### Calculated density of states near the Fermi level, work function and surface energy of films that contain aluminium

The density of states near the Fermi level, work function and surface energy of 9 films that contain aluminium appear in the table that follows. They come from calculations with PBEsol, carried out in VASP 6.6.1.

```
crystal,crystal structure,film,DOS within 0.2 eV of the Fermi level (states/eV per atom),work function (eV),surface energy (J/m²)
AlNiRu(001),Cmcm,5.7 Å,1.10,4.662,2.3
MgAl2AgAu2(10-10),P-3m1,15.5 Å,0.34,4.642,1.3
Al3CoNi2(10-10),P-3m1,7.0 Å,0.59,4.490,2.2
AlCuAg2(100),I-4m2,5.7 Å,0.34,4.354,1.4
TiAl4Ni(010),Amm2,3.9 Å,0.61,4.300,1.6
Al5Ni(100),C2/m,13.3 Å,0.44,4.171,0.9
Al3Cu(10-10),P-3m1,9.6 Å,0.32,4.088,0.8
AlGa(010),Cm,8.9 Å,0.46,3.998,0.9
Al3Co2(100),C2/m,3.7 Å,0.63,3.991,1.5
```

Looking down the density of states near the Fermi level column, the values run from 0.32 states/eV per atom for Al3Cu(10-10) up to 1.10 states/eV per atom for AlNiRu(001). Crystals with a higher surface energy tend, on the whole, to have a higher density of states near the Fermi level as well. This does not hold for every pair. Although the surface energy of AlCuAg2(100) (1.4 J/m²) is higher than that of AlGa(010) (0.9 J/m²), the density of states near the Fermi level of AlCuAg2(100) is lower: 0.34 states/eV per atom against 0.46 states/eV per atom. A further case runs against the trend. For Al3CoNi2(10-10) the surface energy is 2.2 J/m² and for Al3Co2(100) it is 1.5 J/m², so Al3CoNi2(10-10) has the higher surface energy. Even so, the density of states near the Fermi level of Al3CoNi2(10-10), 0.59 states/eV per atom, is lower than the 0.63 states/eV per atom of Al3Co2(100). Taking the 4 crystals that contain nickel on their own, we find a mean density of states near the Fermi level of 0.69 states/eV per atom. For the remainder the mean is 0.42 states/eV per atom.